Mean nearest-neighbour distance, maximum atomic spin moment and density for a set of crystals that contain phosphorus

Listed below are 10 crystals that contain phosphorus, each with its mean nearest-neighbour distance, maximum atomic spin moment and density, all calculated with PBE as implemented in VASP.

| crystal | structure | mean nearest-neighbour distance (Å) | max. spin moment of an atom (μB) | density (g/cm³) |
|---|---|---|---|---|
| Mn2AsPO8 | Amm2 | 1.675 | 3.7 | 4.1 |
| Co5NiP3 | Amm2 | 2.205 | 0.7 | 7.7 |
| MnFeNi2P2 | Pmn2_1 | 2.217 | 2.1 | 7.2 |
| FeNiP | Pm | 2.231 | 2.0 | 7.3 |
| CoWP | Pnma | 2.251 | 0.0 | 12.4 |
| MnCuP | P4/nmm | 2.310 | 2.9 | 6.6 |
| ScCo3P2 | P6/mmm | 2.352 | 0.1 | 6.3 |
| Mn4AsP3 | P-6m2 | 2.362 | 2.3 | 5.9 |
| Cr2SbP | P-6m2 | 2.495 | 2.3 | 6.4 |
| Mn2PI | R-3m | 2.596 | 3.7 | 5.5 |

Separating out the 3 crystals that contain cobalt gives a mean maximum atomic spin moment of 0.3 μB for this group and 2.7 μB for the others. The table shows a broad inverse tendency: where the maximum atomic spin moment is larger, the density is usually lower. MnFeNi2P2 departs from this trend. Its maximum atomic spin moment is larger than that of ScCo3P2 (2.1 μB against 0.1 μB), yet its density is higher (7.2 g/cm³ against 6.3 g/cm³).